I ran PBEsol calculations in GPAW 26.7.0 on 7 crystals that contain sulfur to get their band gap and volume per atom. The table gives the results.

```
crystal              band gap (eV)  volume per atom (Å³)
Mg4Se3S (Cm)                   2.6                  25.2
AlInS3 (C2/m)                  1.0                  20.5
Cd4Se3S (Pm-3m)                0.0                  21.6
Sn2Pb2Se3S (I4/mmm)            0.0                  26.7
Cu3AgAs4S4 (Pm)                0.0                  19.9
CoSbTe2S2 (P-6m2)              0.0                  21.2
Hf2Si2SeS (P4mm)               0.0                  17.0
```

As far as I can tell, the band gap and the volume per atom vary independently in this table. Of all entries, Sn2Pb2Se3S comes out with the largest volume per atom (26.7 Å³), while Hf2Si2SeS has the smallest (17.0 Å³).